This page gathers mean nearest-neighbour distance and density of states near the Fermi level for 14 films that contain titanium. None of these numbers are measured. They come from PBEsol calculations run in the unnamed code.

```
crystal          crystal structure                     film  mean nearest-neighbour distance (Å)  DOS within 0.2 eV of the Fermi level (states/eV per atom)
TiMnSb2(11-20)                   –   8 Å, Ti at the surface                               2.6815                                                       0.84
HfTi2N3(10-10)               P-3m1                   10.6 Å                               2.0422                                                       0.46
TiCrC2(11-20)                 R-3m                    5.9 Å                               1.9456                                                       0.60
Ti3Al2Mo(10-10)              P-3m1                    7.7 Å                               2.6448                                                       0.96
TiIrSi2(100)                     –   8 Å, Ir at the surface                               2.4287                                                       0.57
Ti2InC(11-20)             P6_3/mmc                    4.7 Å                               2.2477                                                       0.86
TiWC2(11-20)                  R-3m                    9.1 Å                               2.0904                                                       0.37
ZrTiN(100)                    Cmmm                    3.5 Å                               2.1014                                                       0.76
ZrTiN2(110)                 P4/mmm                    4.4 Å                               2.1102                                                       0.52
TiGe2(100)                    Fddd                   11.2 Å                               2.5676                                                       0.64
TiCu6Sn(001)                     –  10 Å, Ti at the surface                               2.5209                                                       0.73
TiSi2(110)                    Fddd                    4.1 Å                               2.4311                                                       0.46
Ti2In5(100)                 P4/mbm                    9.9 Å                               2.8817                                                       0.97
Ti2SiGe(010)                  C2/m                    5.4 Å                               2.6185                                                       0.89
```

If you compare pairs of crystals, the one with the larger mean nearest-neighbour distance mostly also has the higher density of states near the Fermi level. Not every pair follows this. For TiGe2(100) the mean nearest-neighbour distance is 2.5676 Å and the density of states near the Fermi level is 0.64 states/eV per atom. For Ti2InC(11-20) they are 2.2477 Å and 0.86 states/eV per atom. So the larger mean nearest-neighbour distance here comes with the lower density of states near the Fermi level.